For 14 crystals that contain oxygen, the effective hole mass, minimum direct gap and effective electron mass were calculated with PBE in CP2K 2026.2. The values are given below. Geometries: relaxed earlier with PBEsol. Values of mean atomic mass follow directly from the chemical formula.

| crystal | structure | hole mass (mₑ) | minimum direct gap (eV) | mean atomic mass (u) | electron mass (mₑ) |
|---|---|---|---|---|---|
| La2ScAlO6 | P4/mmm | 0.76 | 2.8 | 44.58 | 0.46 |
| Zr3HfO8 | Pm | 2.21 | 4.4 | 48.35 | 1.77 |
| PbS2O5 | P2_1/c | 1.52 | 3.7 | 43.91 | 1.89 |
| HfO2 | P4_2/mnm | 1.90 | 4.0 | 70.16 | 0.77 |
| Ca6SnO8 | Fm-3m | 1.01 | 3.3 | 32.48 | 0.41 |
| ScGaIn2O6 | R3 | 2.01 | 2.6 | 44.03 | 0.29 |
| YAl2InO6 | Cm | 4.03 | 3.2 | 35.37 | 0.36 |
| Y2TaNbO8 | C2 | 1.87 | 3.9 | 48.30 | 3.41 |
| ZrSn2PbO6 | Fm-3m | 0.45 | 1.7 | 63.18 | 0.25 |
| BaHfTiSnO6 | F-43m | 0.82 | 2.5 | 57.84 | 0.68 |
| Y3ScO6 | P3m1 | 0.99 | 4.2 | 40.77 | 1.22 |
| Ba3ZrSn2O9 | P4/mmm | 1.28 | 1.7 | 58.98 | 0.24 |
| Mg2ZnO3 | I4/mmm | 0.83 | 3.4 | 27.00 | 0.29 |
| TaNb2AsO10 | P4mm | 1.43 | 0.9 | 42.98 | 0.37 |

Of all entries, the minimum direct gap is largest for Zr3HfO8, at 4.4 eV, and smallest for TaNb2AsO10, at 0.9 eV. The minimum direct gap and the effective electron mass tend to increase together. An exception is Mg2ZnO3: its minimum direct gap is larger than that of BaHfTiSnO6 (3.4 eV against 2.5 eV), yet its effective electron mass is smaller (0.29 mₑ against 0.68 mₑ).

Whether each of these crystals can actually be made is not established by such calculations, and some are known only on paper.